18 crystals that contain boron. Columns: density and mean nearest-neighbour distance. Values calculated with optB88-vdW, run in CP2K.

| crystal | density (g/cm³) | mean nearest-neighbour distance (Å) |
|---|---|---|
| TiB (rock salt) | 4.2 | 2.268 |
| B2SbN (P-6m2) | 4.0 | 1.942 |
| BAs (P6_3/mmc) | 3.8 | 1.960 |
| AlGa2B3As3N3 (P-62m) | 3.9 | 1.891 |
| ScB3N4 (Imm2) | 2.6 | 1.527 |
| NaBF4 (Cmcm) | 2.5 | 1.568 |
| AlB7N8 (Pmm2) | 2.3 | 1.481 |
| AlB3As2N2 (Pmm2) | 3.5 | 1.636 |
| BN (P-6m2) | 2.3 | 1.450 |
| B6P (R-3m) | 2.6 | 1.764 |
| Al2InBP4 (P3m1) | 3.1 | 2.269 |
| BPO4 (I-4) | 2.8 | 1.489 |
| AlBPN (Cm) | 2.6 | 1.735 |
| Ga2B3As5 (R3m) | 5.1 | 2.171 |
| B3Sb2P (Cmc2_1) | 5.3 | 2.077 |
| CaSnB2O6 (R-3) | 4.1 | 1.557 |
| GaBSbP (R3m) | 5.0 | 2.217 |
| TaB2 (P6/mmm) | 12.2 | 2.002 |

In most rows a larger mean nearest-neighbour distance goes with a higher density. Exception: Al2InBP4 has the larger mean nearest-neighbour distance (2.269 Å vs 1.557 Å for CaSnB2O6), but its density is lower (3.1 g/cm³ vs 4.1 g/cm³).